Here we look at 10 tungsten vacancies in crystals that contain silicon. Their maximum shift of a host atom, defect formation energy and outward shift of the neighbours, given in the table, come from calculations with PET-MAD-S 1.6 carried out in UPET.

```
crystal    crystal structure                                                    defect  max. shift of a host atom (Å)  defect formation energy (eV)  mean outward shift of neighbours (Å)
TaW3Si8                 Pmmm                 W vacancy (site 1 of 2), cell of 23 atoms                           0.04                          4.11                                   0.0
TaW2Si6                 Fmmm                               W vacancy, cell of 26 atoms                           0.05                          3.92                                   0.0
W2Si3Ge                 Cmmm               W vacancy (next to 10 Si), cell of 23 atoms                           0.04                          3.77                                   0.0
W3MoSi8                 Cmmm                 W vacancy (site 1 of 2), cell of 35 atoms                           0.05                          3.75                                   0.0
TiWSi4                  F222                               W vacancy, cell of 35 atoms                           0.14                          2.86                                   0.0
WSiGe                   Cmcm                               W vacancy, cell of 35 atoms                           0.22                          2.55                                   0.0
WMo2Si6                 C222                               W vacancy, cell of 35 atoms                           0.08                          2.36                                   0.0
WMoSi4                    P2                 W vacancy (site 1 of 3), cell of 35 atoms                           0.10                          2.16                                  −0.1
WSi2                  P6_222                               W vacancy, cell of 26 atoms                           0.09                          2.11                                   0.0
TiNbW2Si4               Pmm2  W vacancy (next to 6 Si, 4 Ti and 2 W), cell of 31 atoms                           0.10                          1.49                                   0.0
```

Broadly speaking, the crystals with a higher defect formation energy are those with a smaller maximum shift of a host atom, though the link is a tendency rather than a rule. One exception is the W vacancy in TiWSi4 compared with the W vacancy in WSi2. Its defect formation energy of 2.86 eV exceeds the 2.11 eV of the W vacancy in WSi2, while its maximum shift of a host atom of 0.14 Å is larger than the 0.09 Å of the W vacancy in WSi2. The defect energies are for neutral defects, with atoms exchanged with the pure elements.